Films with (100) faces and their surface energy and band gap

We report the surface energy and band gap of 6 films with (100) faces. The values were obtained from r2SCAN calculations in GPAW.

```
crystal       crystal structure    film  surface energy (J/m²)  band gap (eV)
TaAs2(100)                 C2/m  16.2 Å                  1.632           0.00
FeS2(100)                  Pnnm  11.0 Å                  2.065           0.00
Cd2TeSe(100)             P4/nmm   6.3 Å                  0.555           0.00
TiSiGe(100)                Fdd2   6.1 Å                  1.885           0.00
TaPt3(100)                 Pmmn   9.1 Å                  1.983           0.00
PdPtAs4(100)                P-1   8.4 Å                  1.337           0.00
```

Of all crystals listed, FeS2(100) has the highest surface energy (2.065 J/m²), while Cd2TeSe(100) has the lowest surface energy (0.555 J/m²). The band gap does not follow the surface energy in any clear way here.